Point defects in crystals that contain oxygen: maximum shift of a host atom, outward shift of the neighbours and defect formation energy

For 11 point defects in crystals that contain oxygen, maximum shift of a host atom, outward shift of the neighbours and defect formation energy were calculated with SevenNet-l3i5+D3(BJ) using SevenNet. The results are tabulated below.

```
crystal    crystal structure                                                                defect  max. shift of a host atom (Å)  mean outward shift of neighbours (Å)  defect formation energy (eV)
CdSnO3                  C2/m                                          Sn vacancy, cell of 29 atoms                            0.5                                  0.19                         10.04
LaHf2AgO6             Pmn2_1                                          Hf vacancy, cell of 39 atoms                            0.9                                  0.14                         13.22
AlHO2                 Cmc2_1  H vacancy, +0.8% biaxial strain in the (010) plane, cell of 31 atoms                            0.6                                  0.08                          2.71
ZrO2                  P2_1/c                                          Zr vacancy, cell of 23 atoms                            0.6                                  0.20                         16.19
ZrHfO4                 P-4m2                                          Hf vacancy, cell of 23 atoms                            0.2                                  0.09                         16.75
SrTiO3                I4/mcm                             O vacancy (4-fold site), cell of 39 atoms                            0.2                                  0.08                          5.17
Al2O3                   R-3c                                           O vacancy, cell of 39 atoms                            0.3                                 -0.10                          8.08
Th2CeO6                 Immm                                          Ce vacancy, cell of 35 atoms                            0.2                                  0.22                         17.40
Ti3Zn2O8                R-3m                                   Zn-on-Ti antisite, cell of 26 atoms                            0.2                                  0.08                          8.01
Sc2AlGaO6                 R3                            Sc vacancy (site 1 of 2), cell of 39 atoms                            0.2                                  0.12                         11.85
La2LuY3O9               P3m1                             Y vacancy (site 3 of 3), cell of 44 atoms                            0.8                                  0.26                         12.38
```

Of the crystals listed, the Y vacancy in La2LuY3O9 has the largest outward shift of the neighbours (0.26 Å) and the O vacancy in Al2O3 the smallest outward shift of the neighbours (-0.10 Å). In most cases, the defect formation energy increases as the outward shift of the neighbours does. One exception is the Sn vacancy in CdSnO3 compared with the Hf vacancy in ZrHfO4: its outward shift of the neighbours is larger (0.19 Å against 0.09 Å), but its defect formation energy is lower (10.04 eV against 16.75 eV). The outward shift of the neighbours is larger for the H vacancy in AlHO2 (0.08 Å) than for the O vacancy in Al2O3 (-0.10 Å), but the defect formation energy is lower for the H vacancy in AlHO2 (2.71 eV) than for the O vacancy in Al2O3 (8.08 eV), so this pair is another exception. The 3 crystals that contain aluminium have a mean outward shift of the neighbours of 0.03 Å, the others one of 0.16 Å.

Defect energies are for neutral defects, with atoms exchanged with the pure elements.